Table of minimum optical phonon frequency, maximum zone-centre phonon frequency without LO shift and volume per atom for crystals of space group P6_3/m

This table gives calculated values of the minimum optical phonon frequency, maximum zone-centre phonon frequency without LO shift and volume per atom for 12 crystals of space group P6_3/m. The calculations were carried out with PET-MAD-S 1.6 in UPET.

\begin{tabular}{lrrr}
\hline
crystal & min. optical phonon at Γ (cm⁻¹) & max. phonon at Γ, no LO shift (cm⁻¹) & volume per atom (Å³) \\
\hline
LaI3 & 50.27 & 114 & 40.02 \\
BaMo3Te3 & 48.07 & 236 & 26.60 \\
Hf3Ru2 & 14.62 & 353 & 19.47 \\
Ge3As4 & -74.49 & 271 & 27.06 \\
LaCl3 & 84.53 & 247 & 26.94 \\
Ti3S4 & 108.10 & 392 & 18.85 \\
Ge3N4 & 105.94 & 899 & 12.31 \\
Sc3Ru2 & 20.71 & 370 & 19.81 \\
Ge3P4 & -125.05 & 415 & 23.77 \\
Si3N4 & 176.85 & 1044 & 10.39 \\
LaBr3 & 74.52 & 159 & 31.54 \\
Si3As3N & 62.42 & 834 & 20.51 \\
\hline
\end{tabular}

In general, the volume per atom is smaller where the maximum zone-centre phonon frequency without LO shift is higher, with some exceptions. Not every pair follows this rule. With 415 cm⁻¹ against 353 cm⁻¹, Ge3P4 has a higher maximum zone-centre phonon frequency without LO shift than Hf3Ru2, but its volume per atom is larger: 23.77 Å³ compared with 19.47 Å³. The volume per atom increases steadily along the series LaCl3 26.94 Å³, LaBr3 31.54 Å³, LaI3 40.02 Å³, in which one element is replaced by the next one down its group. Of all the entries, Si3N4 shows the smallest volume per atom and LaI3 the largest, with values of 10.39 Å³ and 40.02 Å³ respectively. Imaginary phonon frequencies are listed in the table as negative numbers. Where such a value appears, the structure is not stable in the form given.